**Work function and density of states near the Fermi level of films with (10-10) faces**

The table lists 8 films with (10-10) faces with their work function and density of states near the Fermi level. All values were calculated with LDA in GPAW. The atomic positions and cells had been relaxed with PBEsol before these runs.

```
crystal            crystal structure                     film  work function (eV)  DOS within 0.2 eV of the Fermi level (states/eV per atom)
BaMg2(10-10)                       –  11 Å, Mg at the surface                 2.7                                                      0.966
Ta2C(10-10)                CdI2 type                   13.4 Å                 3.9                                                      0.650
Sc2ZnAgGe2(10-10)                  –   8 Å, Zn at the surface                 4.2                                                      0.771
AuSn(10-10)                NiAs type                   11.3 Å                 4.5                                                      0.509
Sc2CdAgGe2(10-10)                  –   8 Å, Cd at the surface                 4.5                                                      0.703
AlNi(10-10)                     R-3m                    7.0 Å                 4.6                                                      0.520
MoP(10-10)                 NiAs type                   11.1 Å                 5.0                                                      0.538
Pd3Te4S2(10-10)                    –   10 Å, S at the surface                 5.7                                                      0.473
```

Crystals with a higher density of states near the Fermi level mostly have a smaller work function. There are exceptions. Compare MoP(10-10) and AuSn(10-10): density of states near the Fermi level 0.538 states/eV per atom and 0.509 states/eV per atom, work function 5.0 eV and 4.5 eV. Here the crystal with the higher density of states near the Fermi level has the larger work function, against the trend. Pd3Te4S2(10-10) has the largest work function in the table, 5.7 eV. BaMg2(10-10) has the smallest, 2.7 eV.